# Calculated density and mean nearest-neighbour distance: crystals of space group P-6m2 that contain phosphorus

The table below collects the density and mean nearest-neighbour distance for 12 crystals of space group P-6m2 that contain phosphorus, computed with r2SCAN in the unnamed code. One column doesn't come from the calculations at all. The mean atomic mass follows directly from each formula.

\begin{tabular}{lrrr}
\hline
crystal & mean atomic mass (u) & density (g/cm³) & mean nearest-neighbour distance (Å) \\
\hline
Al4PS3N & 28 & 2.729 & 2.32 \\
Sc2GaP3 & 42 & 3.771 & 2.64 \\
CrMoP2 & 52 & 6.530 & 2.37 \\
Nb2P3 & 56 & 5.440 & 2.37 \\
Y2GaP3 & 57 & 4.400 & 2.75 \\
Sr2NiCuP2 & 60 & 4.912 & 2.59 \\
Ca3BiP & 72 & 3.280 & 2.90 \\
Lu2GaP3 & 85 & 7.059 & 2.70 \\
TaWMoP3 & 92 & 10.311 & 2.47 \\
Sr3BiP & 101 & 3.873 & 3.07 \\
Ba3BiP & 130 & 4.355 & 3.22 \\
Gd2GaAu2P & 135 & 10.538 & 2.71 \\
\hline
\end{tabular}

On the whole, mean nearest-neighbour distance and mean atomic mass go up together, in the sense that crystals whose mean nearest-neighbour distance is larger mostly have a higher mean atomic mass. One exception is Y2GaP3 against TaWMoP3: Y2GaP3 has the larger mean nearest-neighbour distance (2.75 Å against 2.47 Å), yet its mean atomic mass is lower, 57 u against 92 u.